Results for crystals that contain scandium: Young's modulus, density and formation energy

Listed below are the calculated Young's modulus, density and formation energy of 8 crystals that contain scandium. All values come from PET-OMAD-S calculations carried out in UPET.

| crystal | structure | Young's modulus (GPa) | density (g/cm³) | formation energy (eV/atom) |
|---|---|---|---|---|
| Sc2GeTe4 | Cccm | 72 | 5.69 | -0.803 |
| ScVSiGe | P2_1 | 184 | 5.25 | -0.590 |
| ScTa2NbRe2 | Cm | 173 | 13.69 | -0.105 |
| Sc3AgIr2 | P-3m1 | 123 | 10.20 | -0.781 |
| Sc2Al3InN6 | Cm | 322 | 5.08 | -1.216 |
| MgSc2S4 | spinel | 61 | 2.72 | -1.836 |
| Sc10GaInN12 | C2/m | 334 | 4.99 | -1.727 |
| LaSc4InN6 | C2/m | 220 | 5.71 | -1.449 |

Of all crystals listed, ScTa2NbRe2 has the highest density (13.69 g/cm³), while MgSc2S4 has the lowest (2.72 g/cm³). In most cases, the crystals with a higher density are also those with a higher formation energy. An exception is found in LaSc4InN6 and ScVSiGe: although the density of LaSc4InN6 is higher (5.71 g/cm³ against 5.25 g/cm³), its formation energy is lower than that of ScVSiGe (-1.449 eV/atom against -0.590 eV/atom).